# Density and formation energy for a set of crystals of four elements

Listed below are 9 crystals of four elements. For each, the density and formation energy were obtained by calculation with vdW-DF-cx in SIESTA.

| crystal | density (g/cm³) | formation energy (eV/atom) |
|---|---|---|
| BaSrHf2O6 (P4/mmm) | 7.930 | −3.65 |
| KAl2TlCl8 (Cmmm) | 3.152 | −1.83 |
| Y2AsPS8 (I-4m2) | 3.113 | −1.00 |
| RbTiCuN2 (P-4m2) | 4.526 | −0.85 |
| W3SnSe4S4 (Pmm2) | 7.394 | −0.49 |
| ZnCu2PbSe4 (I-42m) | 6.044 | −0.22 |
| In6Sb3PN2 (Cm) | 5.718 | 0.16 |
| HfSiSnC (Pmm2) | 7.653 | 0.41 |
| TiSiSnC (Pmm2) | 4.927 | 0.45 |

Within this table, the formation energy and the density show no clear relation. A mean density of 6.658 g/cm³ is found for the 3 crystals that contain tin, and one of 5.080 g/cm³ for the rest. Of all crystals listed, BaSrHf2O6 has the highest density (7.930 g/cm³) and Y2AsPS8 the lowest (3.113 g/cm³).